### Crystals that contain carbon and their density of states near the Fermi level and density

Below are 12 crystals that contain carbon. For each, the density of states near the Fermi level and density are given. The values come from vdW-DF3-opt2 calculations in Quantum ESPRESSO.

| crystal | DOS within 0.2 eV of the Fermi level (states/eV per atom) | density (g/cm³) |
|---|---|---|
| Si5C (I-4m2) | 0.050 | 2.54 |
| Ti3C2 (P-3m1) | 0.648 | 4.68 |
| TiNb2SiC4 (P3m1) | 0.489 | 4.98 |
| Ti4CN3 (Cmmm) | 0.372 | 5.32 |
| TiNb2GeC4 (P3m1) | 0.457 | 5.51 |
| Zr4CN3 (Cmmm) | 0.302 | 7.12 |
| TiNb2WC4 (P3m1) | 0.559 | 7.69 |
| Nb3C2 (P-3m1) | 0.573 | 7.77 |
| WSiC2 (Pmc2_1) | 0.314 | 8.79 |
| TiTaMoC3 (P3m1) | 0.401 | 9.54 |
| Hf4CN3 (Cmmm) | 0.271 | 13.62 |
| Ta3C2 (P-3m1) | 0.558 | 14.76 |

No consistent relation between the density of states near the Fermi level and the density appears in this set. Of all entries, Ta3C2 has the highest density: 14.76 g/cm³. At the other end is Si5C, with 2.54 g/cm³.